### Calculated effective electron mass, effective hole mass and minimum direct gap of crystals that contain oxygen

For 8 crystals that contain oxygen, the effective electron mass, effective hole mass and minimum direct gap given below were calculated with BLYP using VASP 6.6.1. Structural relaxation preceded the calculations and was done with PBE.

| crystal | structure | electron mass (mₑ) | hole mass (mₑ) | minimum direct gap (eV) |
|---|---|---|---|---|
| Al3Ga2CuO8 | P1 | 0.595 | 6.09 | 0.673 |
| Y2TaBiO7 | Imma | 0.792 | 2.55 | 2.274 |
| Y2NbBiO7 | Imma | 0.773 | 2.52 | 2.223 |
| HfGeO4 | Cmmm | 0.339 | 1.79 | 1.536 |
| Hf4SiGeSn2O16 | Pmmm | 0.364 | 1.77 | 1.953 |
| SiSn3O8 | Cmmm | 0.215 | 1.62 | 1.152 |
| Ba2HgB2O6 | R-3m | 0.410 | 1.48 | 1.544 |
| LaScO3 | I4/mcm | 1.028 | 0.82 | 3.459 |

The effective electron mass broadly follows the minimum direct gap: crystals whose minimum direct gap is larger mostly have a larger effective electron mass. HfGeO4 departs from this: its minimum direct gap is larger than that of Al3Ga2CuO8 (1.536 eV against 0.673 eV), yet its effective electron mass is smaller (0.339 mₑ against 0.595 mₑ).